We calculated the density, density of states near the Fermi level and volume per atom of 12 crystals that contain molybdenum with HISS+SOC, using the unnamed code, and collect the results in the table below. Unlike the other columns, the mean atomic mass does not result from the calculations and is obtained from the formula alone.

| crystal | structure | density (g/cm³) | DOS within 0.2 eV of the Fermi level (states/eV per atom) | mean atomic mass (u) | volume per atom (Å³) |
|---|---|---|---|---|---|
| RhIrMo6 | Pm-3 | 12.14 | 0.674 | 108.85 | 14.89 |
| TaMo7 | P4/mmm | 11.33 | 0.427 | 106.57 | 15.62 |
| TaMoN | P4/nmm | 13.33 | 0.202 | 96.97 | 12.08 |
| VMo7 | P4/mmm | 9.98 | 0.478 | 90.32 | 15.03 |
| TiMo7 | P4/mmm | 9.75 | 0.356 | 89.94 | 15.31 |
| W3MoN4 | P-6m2 | 14.73 | 0.384 | 87.94 | 9.91 |
| Ta3MoN4 | P-6m2 | 13.90 | 0.267 | 86.85 | 10.37 |
| TaAlMoC | P6_3mc | 9.72 | 0.314 | 78.97 | 13.49 |
| V3Mo | P4/mmm | 7.63 | 0.875 | 62.19 | 13.53 |
| HfTi2MoSi4 | Pm | 6.80 | 0.335 | 60.31 | 14.73 |
| V3MoN4 | P-6m2 | 7.38 | 0.174 | 38.10 | 8.57 |
| Ti3MoN4 | P-6m2 | 6.47 | 0.268 | 36.95 | 9.48 |

In general, the density of states near the Fermi level increases with the volume per atom, so that a larger volume per atom mostly goes along with a higher density of states near the Fermi level. For TiMo7 and V3Mo the trend is reversed: TiMo7 has the larger volume per atom of the two (15.31 Å³ against 13.53 Å³), while its density of states near the Fermi level is lower (0.356 states/eV per atom against 0.875 states/eV per atom). The largest volume per atom in the table belongs to TaMo7 (15.62 Å³) and the smallest volume per atom to V3MoN4 (8.57 Å³).